Calculated Poisson's ratio, bulk modulus, volume per atom and formation energy of crystals of space group R3m

Below are the calculated Poisson's ratio, bulk modulus, volume per atom and formation energy of 7 crystals of space group R3m. All values come from rVV10 calculations in the unnamed code.

<table>
<tr><th>crystal</th><th>Poisson's ratio</th><th>bulk modulus (GPa)</th><th>volume per atom (Å³)</th><th>formation energy (eV/atom)</th></tr>
<tr><td>In2TeSe</td><td>0.28</td><td>26</td><td>33.73</td><td>-0.373</td></tr>
<tr><td>Al2TeSe</td><td>0.26</td><td>28</td><td>28.77</td><td>-0.521</td></tr>
<tr><td>Ga2TeSe</td><td>0.26</td><td>29</td><td>28.52</td><td>-0.422</td></tr>
<tr><td>Sb2TeSe2</td><td>0.26</td><td>38</td><td>30.10</td><td>-0.220</td></tr>
<tr><td>GeSb2Te2Se2</td><td>0.26</td><td>39</td><td>29.99</td><td>-0.182</td></tr>
<tr><td>GeSb2S4</td><td>0.26</td><td>40</td><td>24.29</td><td>-0.349</td></tr>
<tr><td>ReSeS</td><td>0.33</td><td>46</td><td>19.52</td><td>-0.189</td></tr>
</table>

The bulk modulus ranges from 26 GPa for In2TeSe to 46 GPa for ReSeS. Crystals with a higher bulk modulus mostly have a smaller volume per atom. The tendency fails for Sb2TeSe2 and Al2TeSe. Although Sb2TeSe2 has the higher bulk modulus, 38 GPa against 28 GPa, its volume per atom of 30.10 Å³ is larger than the 28.77 Å³ of Al2TeSe. The comparison of GeSb2Te2Se2 with Ga2TeSe likewise departs from the trend: with a higher bulk modulus of 39 GPa against 29 GPa, GeSb2Te2Se2 still has a larger volume per atom, 29.99 Å³ compared with 28.52 Å³. The bulk modulus neither rises nor falls consistently down the group in the series Al2TeSe 28 GPa, Ga2TeSe 29 GPa, In2TeSe 26 GPa.